The table lists degree of spin polarisation near the Fermi level and lattice parameter c for 6 crystals of space group P-4m2 that contain carbon. All values were calculated with PBEsol in VASP 6.6.1.

| crystal | degree of spin polarisation (%) | c (Å) |
|---|---|---|
| Li2Co3Ni3C2 | 59 | 7.39 |
| La3Mn3Al2C2 | 17 | 9.42 |
| Mn3In2Re3C2 | 14 | 8.00 |
| Mg2Co3Pt3C2 | 13 | 7.90 |
| Fe3Co3Pb2C2 | 12 | 7.69 |
| In2Co3Ni3C2 | 1 | 7.62 |

Of all entries, Li2Co3Ni3C2 shows the highest degree of spin polarisation near the Fermi level (59 %) and In2Co3Ni3C2 the lowest (1 %). Across these crystals, degree of spin polarisation near the Fermi level does not follow lattice parameter c in any clear way.